For 6 crystals of space group Cmmm that contain boron, the lattice parameter c and mean nearest-neighbour distance were calculated with PBEsol using Quantum ESPRESSO 7.5, and the table gives the results. The mean atomic mass comes from the chemical formula, not from the calculations.

```
crystal  mean atomic mass (u)   c (Å)  mean nearest-neighbour distance (Å)
VBO4                     21.0  2.5348                               1.7255
Mn2AlB2                  31.7  2.7985                               1.9915
Mn2InB2                  49.3  2.8641                               2.0602
Cr2AlB2                  30.5  2.9027                               2.0095
AlRe2B2                  84.2  3.0069                               2.1140
Hf3TiB4                  78.3  3.3461                               2.3296
```

- At 3.3461 Å, the lattice parameter c of Hf3TiB4 is the largest in the set, and at 2.5348 Å, that of VBO4 is the smallest.
- The lattice parameter c and the mean nearest-neighbour distance mostly rise together across the table.
- Compare Cr2AlB2 with Mn2InB2: the lattice parameter c is 2.9027 Å against 2.8641 Å, while the mean nearest-neighbour distance is 2.0095 Å against 2.0602 Å, so Cr2AlB2 has the smaller mean nearest-neighbour distance despite the larger lattice parameter c.